Crystals of space group Cm compared by effective electron mass, volume per atom, effective hole mass and band gap

We calculated the effective electron mass, volume per atom, effective hole mass and band gap of 16 crystals of space group Cm with LDA, using SIESTA, and collect the values below.

| crystal | electron mass (mₑ) | volume per atom (Å³) | hole mass (mₑ) | band gap (eV) |
|---|---|---|---|---|
| NaLiSi2Ge2N6 | 0.39 | 10.9 | 1.6 | 3.7 |
| TaNbAl2O8 | 1.34 | 11.5 | 2.7 | 3.6 |
| YAl2GaN4 | 0.26 | 12.2 | 1.7 | 2.3 |
| Rb3TaNb2O9 | 0.50 | 12.8 | 1.8 | 1.8 |
| AlGaS3 | 0.52 | 18.5 | 0.9 | 1.2 |
| Zn5Te4Se | 0.08 | 26.6 | 0.2 | 1.1 |
| MgGeO2 | 0.92 | 11.5 | 1.6 | 1.1 |
| Mg2ZnCd3Te2Se4 | 0.11 | 27.4 | 0.3 | 0.9 |
| Ga2In2SeS3 | 0.13 | 23.9 | 0.2 | 0.8 |
| ZnCd3Te4 | 0.06 | 32.1 | 0.2 | 0.8 |
| ZnPb3Se2S2 | 0.32 | 30.2 | 0.6 | 0.6 |
| MgPb3Se2S2 | 0.22 | 24.8 | 0.2 | 0.5 |
| AlIn3Se4 | 0.09 | 27.5 | 0.2 | 0.5 |
| Cd4TeS3 | 0.09 | 26.3 | 0.2 | 0.4 |
| AlGaSbAs | 0.04 | 25.4 | 0.1 | 0.3 |
| Cd6Te4SeS | 0.05 | 30.8 | 0.1 | 0.3 |

- At the top of the volume per atom range stands ZnCd3Te4 with 32.1 Å³. At the bottom stands NaLiSi2Ge2N6 with 10.9 Å³.
- The table shows a tendency for the volume per atom to drop as the effective electron mass rises.
- Compare ZnPb3Se2S2 and AlGaSbAs: the effective electron mass is 0.32 mₑ for ZnPb3Se2S2 and 0.04 mₑ for AlGaSbAs, while the volume per atom is 30.2 Å³ and 25.4 Å³. Against the tendency, the volume per atom of ZnPb3Se2S2 is larger.
- Among the 3 crystals that contain oxygen, the volume per atom averages 11.9 Å³. Outside this group the average is 24.4 Å³.